### Gap between filled and empty levels and maximum atomic spin moment of point defects in crystals that contain selenium

The table lists the gap between filled and empty levels and maximum atomic spin moment of 8 point defects in crystals that contain selenium, calculated with PBE in SIESTA. Geometries were relaxed with r2SCAN in a preceding step.

```
crystal      crystal structure                                      defect  gap between filled and empty levels (eV)  max. spin moment of an atom (μB)
NaCrSe2                   R-3m                  Cd-doped, cell of 28 atoms                                       0.2                             3.148
KFeSe2                    C2/c                Se vacancy, cell of 31 atoms                                       0.4                             3.078
ZnAlInSe4                  I-4                   N-doped, cell of 35 atoms                                       0.1                             0.693
Na2SeO4                   Fddd         Se-on-Na antisite, cell of 28 atoms                                       0.5                             0.680
Ge2Se3S                     C2                                    16.7% As                                       0.1                             0.640
Mg2Cd2Te3Se                 C2                  Bi-doped, cell of 32 atoms                                       0.1                             0.564
PtSn3SeS7                  R3m                  As-doped, cell of 48 atoms                                       0.1                             0.479
Mg5Te3Se2                 C2/m  Te vacancy (site 2 of 2), cell of 39 atoms                                       0.0                             0.000
```

The largest gap between filled and empty levels belongs to the Se-on-Na antisite in Na2SeO4, the smallest to the Te vacancy in Mg5Te3Se2. Crystals with a larger maximum atomic spin moment mostly have a larger gap between filled and empty levels. Compare Cd-doped NaCrSe2 and the Se-on-Na antisite in Na2SeO4: the maximum atomic spin moment is 3.148 μB against 0.680 μB, the gap between filled and empty levels 0.2 eV against 0.5 eV, so Cd-doped NaCrSe2 combines a larger maximum atomic spin moment with a gap between filled and empty levels that is smaller. N-doped ZnAlInSe4 (0.693 μB) and the Se-on-Na antisite in Na2SeO4 (0.680 μB) nearly match in maximum atomic spin moment. In gap between filled and empty levels they differ clearly, 0.1 eV against 0.5 eV.